The formation energy, mean nearest-neighbour distance and minimum direct gap listed here for 11 crystals that contain oxygen are calculated values (revTPSS, VASP). The mean atomic mass follows directly from each formula and is not an output of the calculations.

```
crystal            formation energy (eV/atom)  mean atomic mass (u)  mean nearest-neighbour distance (Å)  minimum direct gap (eV)
BaSn2PbO6 (I4mm)                        -1.95                    68                               2.1856                     1.22
WSO6 (P4mm)                             -1.15                    39                               1.6078                     1.43
ZrTiSn2O6 (P4mm)                        -2.39                    47                               2.0435                     1.71
KLaSn2O6 (P4/mmm)                       -2.18                    51                               2.2025                     1.98
BaTi2PbO6 (I4mm)                        -2.76                    54                               2.0900                     2.05
Sr2SnO4 (I4/mmm)                        -2.50                    51                               2.1567                     3.25
InBO3 (R-3c)                            -2.03                    35                               1.5469                     3.25
Li2HfTeO6 (R3)                          -2.19                    42                               1.9575                     3.76
LuYO3 (P3m1)                            -3.62                    62                               2.2376                     4.32
MgO (rock salt)                         -2.80                    20                               2.1133                     4.68
HfSiO4 (P6_3mc)                         -3.04                    45                               1.6813                     5.19
```

Sorting by formation energy roughly reverses the order by minimum direct gap, with smaller minimum direct gaps mostly among crystals of higher formation energy. An exception: InBO3 has a higher formation energy than ZrTiSn2O6 (-2.03 eV/atom against -2.39 eV/atom), yet its minimum direct gap is larger (3.25 eV against 1.71 eV).

KLaSn2O6 and Li2HfTeO6 have nearly the same formation energy (-2.18 eV/atom and -2.19 eV/atom) but clearly different minimum direct gaps (1.98 eV and 3.76 eV). If the table is split, the 4 crystals that contain tin come to a mean minimum direct gap of 2.04 eV, the rest to 3.53 eV. The minimum direct gap ranges from 1.22 eV for BaSn2PbO6 to 5.19 eV for HfSiO4.